### The density of states near the Fermi level and substitution energy of bismuth-doped crystals that contain nitrogen

The table lists the calculated density of states near the Fermi level and substitution energy of 8 bismuth-doped crystals that contain nitrogen, obtained at the PBEsol level with VASP.

| crystal | crystal structure | defect | DOS within 0.4 eV of the Fermi level (states/eV per atom) | substitution energy (eV) |
|---|---|---|---|---|
| Th2SbN2 | I4/mmm | Bi-doped, −2% biaxial strain in the (001) plane, cell of 25 atoms | 0.22 | 0.111 |
| Ta2NbN3 | P3 | Bi-doped, cell of 36 atoms | 0.14 | 5.266 |
| HfNbCN | R3m | Bi-doped, cell of 28 atoms | 0.30 | 6.365 |
| TaMo3N4 | P-6m2 | Bi-doped, cell of 32 atoms | 0.39 | 7.641 |
| HfTaCN | Cm | Bi-doped, cell of 24 atoms | 0.29 | 7.720 |
| Hf2Ti5N7 | C2/m | Bi-doped, cell of 28 atoms | 0.37 | 8.258 |
| HfTiN2 | P4/mmm | Bi-doped, cell of 32 atoms | 0.37 | 8.550 |
| Ti3NbCN3 | R3m | Bi-doped, cell of 32 atoms | 0.39 | 8.822 |

Broadly, the crystals with the higher substitution energies were also those with the higher densities of states near the Fermi level. One exception was Bi-doped Hf2Ti5N7 compared with Bi-doped TaMo3N4. Its substitution energy was higher, at 8.258 eV versus 7.641 eV, but its density of states near the Fermi level, at 0.37 states/eV per atom, was lower than the 0.39 states/eV per atom of Bi-doped TaMo3N4. The substitution energy hardly separated Bi-doped TaMo3N4 from Bi-doped HfTaCN (7.641 eV against 7.720 eV). The density of states near the Fermi level did, at 0.39 states/eV per atom against 0.29 states/eV per atom.

The defects were neutral, and their energies referred to atoms exchanged with the pure elements.